The table below lists the Young's modulus, effective electron mass and Poisson's ratio of 9 crystals of space group Pm-3m that contain selenium, calculated with PBEsol in VASP 6.6.1.

```
crystal   Young's modulus (GPa)  electron mass (mₑ)  Poisson's ratio
K8Se3S                    23.22                0.32             0.29
Ba4SeO3                   81.55                0.45             0.27
Ba4SeS3                   63.49                0.42             0.26
K3SeF                     39.16                0.29             0.24
K8Te3Se                   19.02                0.30             0.29
Ca4SeS3                   97.34                0.39             0.22
Sr3MgSe4                  74.48                0.13             0.24
Li8SeO3                   89.42                0.56             0.26
Ca3MgSe4                  87.52                0.17             0.23
```

Across the table, the Young's modulus tends to decrease as the Poisson's ratio increases, though not in every case. One departure from the trend concerns Ba4SeO3 and K3SeF. With a Poisson's ratio of 0.27, Ba4SeO3 lies above K3SeF at 0.24, but its Young's modulus, 81.55 GPa, is higher than that of K3SeF, 39.16 GPa.

Another exception is found for Li8SeO3 and Sr3MgSe4. Although Li8SeO3 has the higher Poisson's ratio, at 0.26 against 0.24, its Young's modulus of 89.42 GPa is higher than the 74.48 GPa obtained for Sr3MgSe4. Averaged over the 3 crystals that contain potassium, the Poisson's ratio is 0.27. For the others, the average is 0.25.